Listed below are 8 crystals of space group P6_3/mmc that contain lead together with their density, maximum zone-centre phonon frequency without LO shift and mean nearest-neighbour distance, as calculated with PBEsol in the unnamed plane-wave code.

| crystal | density (g/cm³) | max. phonon at Γ, no LO shift (cm⁻¹) | mean nearest-neighbour distance (Å) |
|---|---|---|---|
| Li2SiPb | 4.8 | 352 | 2.796 |
| Mg2SiPb | 4.8 | 232 | 2.947 |
| LiGePb | 7.2 | 291 | 2.942 |
| ZnSiPb | 8.0 | 182 | 2.888 |
| PbTiO3 | 8.1 | 835 | 2.063 |
| InSiPb | 8.1 | 152 | 3.020 |
| Pb3BPO3 | 8.3 | 1185 | 2.033 |
| Nb2PbC | 10.4 | 645 | 2.402 |

The maximum zone-centre phonon frequency without LO shift and the mean nearest-neighbour distance broadly run against each other: where the maximum zone-centre phonon frequency without LO shift is higher, the mean nearest-neighbour distance is usually smaller. A counterexample is provided by Mg2SiPb and ZnSiPb. With a maximum zone-centre phonon frequency without LO shift of 232 cm⁻¹, Mg2SiPb lies above ZnSiPb at 182 cm⁻¹, but its mean nearest-neighbour distance, at 2.947 Å, is larger than the 2.888 Å found for ZnSiPb.